# Crystals that contain silicon compared by shear modulus, elastic constant C11, elastic constant C13 and bulk modulus

For 11 crystals that contain silicon, we calculated shear modulus, elastic constant C11, elastic constant C13 and bulk modulus with PET-OMat-S, using UPET. The results are given in the following table.

```
crystal            shear modulus (GPa)  C11 (GPa)  C13 (GPa)  bulk modulus (GPa)
SiC4 (R-3m)                     257.72      602.9         92               279.4
SiO2 (P4_2/mnm)                 192.64      364.5        179               266.0
Co7NiSi8 (R3)                   111.20      373.1        140               218.7
TiSi3C4 (P-4m2)                  84.78      407.1        122               188.8
CdFe2Co4Si (R-3m)                73.15      306.7        118               179.0
Si3SnC4 (P3m1)                  141.00      366.3         58               174.6
SiSnC2 (P3m1)                   118.00      317.2         58               156.8
Ni2IrSi6 (P-3m1)                 33.48      194.1        132               154.4
Co2RuSi6 (P-3m1)                 52.64      212.2        132               153.3
Pd3PtSi4 (P4mm)                  47.78      164.1        118               151.1
CoAuSi4 (R-3m)                   26.03      205.3         92               135.1
```

Of all entries, CoAuSi4 shows the lowest shear modulus, 26.03 GPa, and SiC4 the highest, 257.72 GPa. There is a general tendency for the shear modulus to be higher in crystals whose bulk modulus is higher. Not every pair follows the rule. For Co7NiSi8 the bulk modulus is 218.7 GPa and for Si3SnC4 it is 174.6 GPa, yet the shear modulus of Co7NiSi8 (111.20 GPa) is lower than that of Si3SnC4 (141.00 GPa). The 4 crystals that contain carbon have a mean shear modulus of 150.38 GPa, the others one of 76.70 GPa.